The table lists maximum zone-centre phonon frequency without LO shift, volume per atom and minimum optical phonon frequency for 20 crystals that contain scandium. All values were obtained from PET-OMat-S calculations in UPET.

| crystal | structure | max. phonon at Γ, no LO shift (cm⁻¹) | volume per atom (Å³) | min. optical phonon at Γ (cm⁻¹) |
|---|---|---|---|---|
| YScGaAu | F-43m | 167 | 21.646 | 38 |
| ScAlCdAu | F-43m | 234 | 19.103 | 98 |
| Sc3V3Bi2 | Amm2 | 255 | 20.365 | 35 |
| Sc2ZrAs2Se2 | Pmmm | 266 | 22.827 | 31 |
| ScAl3 | Cu3Au type | 329 | 17.294 | 227 |
| Y6ScInN8 | P2/m | 559 | 14.112 | 90 |
| YScGaN3 | Imm2 | 568 | 12.180 | -171 |
| YSc2In3N6 | C2 | 573 | 12.840 | 113 |
| Sc4C3 | R-3m | 585 | 16.101 | 114 |
| Y2Sc3N5 | C2/m | 587 | 12.855 | 122 |
| ScInO3 | P6_3/mmc | 620 | 13.224 | 69 |
| Y2Sc2BN5 | R3m | 651 | 11.551 | -518 |
| Y2Sc5GaN8 | C222 | 670 | 12.241 | -69 |
| CuScO2 | P6_3/mmc | 719 | 13.061 | 52 |
| KScHf2O6 | Pmm2 | 754 | 14.021 | 19 |
| Ca4Sc2Mn2O11 | P4/mmm | 879 | 12.367 | -232 |
| ScIn3B2N6 | Cm | 947 | 12.088 | -457 |
| Sc2BN3 | P3m1 | 1203 | 12.011 | -308 |
| ScVH2 | Pmmm | 1435 | 10.371 | 166 |
| ScCrH2 | Pmmm | 1442 | 10.092 | 161 |

In general, volume per atom falls as maximum zone-centre phonon frequency without LO shift rises in this set. This does not hold for KScHf2O6 and YScGaN3: KScHf2O6 has the higher maximum zone-centre phonon frequency without LO shift (754 cm⁻¹ against 568 cm⁻¹), but its volume per atom is larger (14.021 Å³ against 12.180 Å³). We find the lowest maximum zone-centre phonon frequency without LO shift for YScGaAu, 167 cm⁻¹, and the highest for ScCrH2, 1442 cm⁻¹. In the table below, imaginary phonon frequencies are listed as negative values. Their presence shows that the structure, as given, is not stable.